We ran PBEsol calculations in VASP on 9 crystals of space group P2_1/c that contain oxygen, and what you see in the table are the resulting band gap and mean nearest-neighbour distance. Band gaps calculated with PBEsol are usually smaller than measured ones.

| crystal | band gap (eV) | mean nearest-neighbour distance (Å) |
|---|---|---|
| Sr2HfNbO6 | 0.00 | 2.137 |
| TaMoO4 | 0.00 | 2.015 |
| TaVO4 | 0.00 | 1.982 |
| SnO2 | 0.47 | 1.990 |
| GeO2 | 3.10 | 1.744 |
| LiTaO3 | 3.93 | 1.918 |
| MgSiO3 | 4.67 | 1.701 |
| SiO2 | 5.62 | 1.616 |
| CO2 | 6.21 | 1.371 |

- There's a tendency here in the other direction. Where the mean nearest-neighbour distance is larger, the band gap is usually smaller.
- If you compare SnO2 with TaVO4, it goes against the trend. SnO2 has the larger mean nearest-neighbour distance (1.990 Å against 1.982 Å), and still its band gap (0.47 eV) is larger than that of TaVO4 (0.00 eV).
- If we go down the group in the series CO2 6.21 eV, SiO2 5.62 eV, GeO2 3.10 eV, SnO2 0.47 eV, the band gap keeps falling.